## Calculated outward shift of the neighbours and gap between filled and empty levels of point defects in crystals that contain titanium

VASP calculations at the PBE level gave the outward shift of the neighbours and gap between filled and empty levels of 10 point defects in crystals that contain titanium shown in the table.

```
crystal    crystal structure                                      defect  mean outward shift of neighbours (Å)  gap between filled and empty levels (eV)
HfTiSi2C4               P3m1  Si vacancy (site 2 of 2), cell of 31 atoms                                 0.512                                      0.23
ZrHf2TiO8              I-42m                Hf vacancy, cell of 23 atoms                                 0.365                                      0.33
Li5TiP3                 C2/c  Li vacancy (site 2 of 3), cell of 35 atoms                                −0.046                                      0.00
Sr2HfTiO6               I4/m         Hf-on-Ti antisite, cell of 40 atoms                                 0.070                                      2.79
HfTi3O8                P-4m2  Ti vacancy (site 2 of 2), cell of 47 atoms                                 0.233                                      0.00
HfTiO4                  Pmma                Hf vacancy, cell of 23 atoms                                −0.072                                      0.09
TiMoBi2O8                 C2  Bi vacancy (site 2 of 2), cell of 23 atoms                                 0.265                                      0.00
Ba2TiPbO6              Fm-3m                 O vacancy, cell of 29 atoms                                −0.147                                      0.80
TiO2                    Pnma   O vacancy (2-fold site), cell of 23 atoms                                −0.045                                      0.07
TiAlCu                  P3m1         Cu-on-Ti antisite, cell of 27 atoms                                −0.015                                      0.00
```

A clear trend of the gap between filled and empty levels with the outward shift of the neighbours is not found for these crystals.